Below are the density of states near the Fermi level, density and mean nearest-neighbour distance of 12 crystals that contain lanthanum. They were calculated, not measured. The method was r2SCAN, and the program was VASP. The mean atomic mass depends only on the formula. It is not an output of the calculations.

| crystal | DOS within 0.2 eV of the Fermi level (states/eV per atom) | density (g/cm³) | mean atomic mass (u) | mean nearest-neighbour distance (Å) |
|---|---|---|---|---|
| LaAu2 (Imma) | 0.752 | 12.213 | 178 | 2.931 |
| LaPt2 (cubic Laves) | 0.362 | 14.689 | 176 | 2.924 |
| LaSb (rock salt) | 0.075 | 6.132 | 130 | 3.280 |
| La2BiO2 (I4/mmm) | 0.153 | 7.301 | 104 | 2.639 |
| LaCu5 (P6/mmm) | 0.656 | 8.115 | 76 | 2.596 |
| LaGaNi4 (P-6m2) | 0.596 | 8.337 | 74 | 2.511 |
| LaAl2As2 (P-3m1) | 0.575 | 5.024 | 69 | 2.629 |
| KLaTa2O6 (Fm-3m) | 0.289 | 8.096 | 64 | 2.179 |
| LaNiSi2 (Cmcm) | 0.405 | 5.862 | 63 | 2.538 |
| LaAgO3 (cubic perovskite) | 0.169 | 7.313 | 59 | 2.198 |
| La2AlRuO6 (I4/m) | 0.338 | 7.136 | 50 | 2.019 |
| SrLaTi2O6 (I-42m) | 0.287 | 5.747 | 42 | 2.097 |

The mean nearest-neighbour distance ranges from 2.019 Å for La2AlRuO6 to 3.280 Å for LaSb. The table shows a tendency. A higher mean atomic mass usually comes with a larger mean nearest-neighbour distance. Compare LaAu2 with LaSb. LaAu2 has the higher mean atomic mass of the two, 178 u against 130 u. Its mean nearest-neighbour distance is still smaller, 2.931 Å against 3.280 Å. This pair is an exception. Calculations of this kind leave open whether each crystal can be made. Some of the crystals exist only on paper.